The table below gives the maximum atomic spin moment and band gap of 6 crystals of space group Fm-3m, calculated with HSE06 in VASP. Before these calculations, the structures were relaxed with PBE. I should add that the mean atomic mass comes from the formula, not from the calculations.

| crystal | max. spin moment of an atom (μB) | mean atomic mass (u) | band gap (eV) |
|---|---|---|---|
| K2NaFeF6 | 4.3 | 27.10 | 5.1 |
| Rb2NaFeF6 | 4.3 | 36.38 | 5.1 |
| Rb2KCrF6 | 2.9 | 37.60 | 5.9 |
| Cs2NaFeF6 | 4.3 | 45.86 | 5.1 |
| K2ReCl6 | 2.6 | 53.01 | 2.9 |
| Cs2TlNiF6 | 1.6 | 64.29 | 0.0 |

- Taking separately the 3 crystals that contain sodium, I find a mean maximum atomic spin moment of 4.3 μB, compared with 2.4 μB for the other crystals.
- There is a general tendency for the mean atomic mass to be lower where the maximum atomic spin moment is larger.
- This does not hold for Cs2NaFeF6 and Rb2KCrF6. The maximum atomic spin moment of Cs2NaFeF6 is larger, at 4.3 μB against 2.9 μB, but its mean atomic mass is higher, at 45.86 u against 37.60 u.